### Table of band gap, mean nearest-neighbour distance and formation energy for crystals that contain oxygen

Calculated band gap, mean nearest-neighbour distance and formation energy of 10 crystals that contain oxygen (PBEsol, VASP). The formula alone gives the mean atomic mass. It is not a calculated result.

| crystal | structure | mean atomic mass (u) | band gap (eV) | mean nearest-neighbour distance (Å) | formation energy (eV/atom) |
|---|---|---|---|---|---|
| RbClO4 | Cmcm | 31 | 5.6 | 1.6953 | −0.758 |
| Cs3Rb5O4 | R3m | 74 | 0.6 | 2.7462 | −1.020 |
| Cr2AgBiO8 | I-4 | 46 | 1.3 | 1.7920 | −1.508 |
| Ti2S3O | Amm2 | 35 | 0.0 | 2.1662 | −1.680 |
| Ca2Mn3O8 | C2/m | 29 | 0.8 | 1.9349 | −2.296 |
| Sc2CuO4 | I4/mmm | 31 | 0.0 | 1.9979 | −2.633 |
| LiTaO3 | R-3c | 47 | 3.2 | 1.9735 | −2.778 |
| KLaTa2O6 | Fm-3m | 64 | 0.0 | 2.1708 | −2.879 |
| HfNbO4 | R-3m | 56 | 0.0 | 2.1533 | −3.044 |
| Ba2Zr3SnO9 | P4/mmm | 54 | 3.1 | 2.2501 | −3.088 |

The mean nearest-neighbour distance is largest for Cs3Rb5O4 (2.7462 Å) and smallest for RbClO4 (1.6953 Å). On the whole, the mean atomic mass is higher where the mean nearest-neighbour distance is larger. Sc2CuO4 is an exception: its mean nearest-neighbour distance is larger than that of Cr2AgBiO8 (1.9979 Å against 1.7920 Å), yet its mean atomic mass is lower (31 u against 46 u). Likewise, Ti2S3O has a larger mean nearest-neighbour distance than LiTaO3 (2.1662 Å against 1.9735 Å), and its mean atomic mass (35 u) is nonetheless lower than that of LiTaO3 (47 u). With mean nearest-neighbour distance values of 2.1662 Å and 2.1533 Å, Ti2S3O and HfNbO4 are close, yet their mean atomic mass differs clearly: 35 u against 56 u.